### Transverse speed of sound, density, Young's modulus and longitudinal speed of sound of crystals of three elements

For 8 crystals of three elements I give here the transverse speed of sound, density, Young's modulus and longitudinal speed of sound. The values come from my own calculations with MACE-MPA-0, run in MACE.

| crystal | structure | transverse speed of sound (km/s) | density (g/cm³) | Young's modulus (GPa) | longitudinal speed of sound (km/s) |
|---|---|---|---|---|---|
| ZrGeO4 | Cmmm | 4.198 | 5.47 | 248.39 | 7.707 |
| Mn2Fe3Co3 | Pmmm | 3.082 | 8.14 | 198.67 | 5.612 |
| Ta2Co7Mo4 | R3m | 2.790 | 11.42 | 234.93 | 5.443 |
| HfMoS3 | P2_1/m | 2.756 | 6.79 | 129.33 | 4.798 |
| TiTaGe2 | Immm | 2.583 | 9.40 | 168.00 | 5.232 |
| Ga2CdO4 | R3m | 2.490 | 6.00 | 100.86 | 5.279 |
| Co2CuW | P3m1 | 2.285 | 11.94 | 167.94 | 4.721 |
| AlInPt6 | P4/mmm | 1.947 | 17.14 | 176.27 | 4.121 |

On the whole, the longitudinal speed of sound is lower where the density is higher. Compare Ta2Co7Mo4 and HfMoS3. Although the density of Ta2Co7Mo4 (11.42 g/cm³) is higher than that of HfMoS3 (6.79 g/cm³), the longitudinal speed of sound of Ta2Co7Mo4 (5.443 km/s) is higher than that of HfMoS3 (4.798 km/s). Likewise, Mn2Fe3Co3 runs against the tendency when set beside Ga2CdO4: its density is higher (8.14 g/cm³ against 6.00 g/cm³), while its longitudinal speed of sound is higher (5.612 km/s against 5.279 km/s). The density ranges from 5.47 g/cm³ for ZrGeO4 to 17.14 g/cm³ for AlInPt6.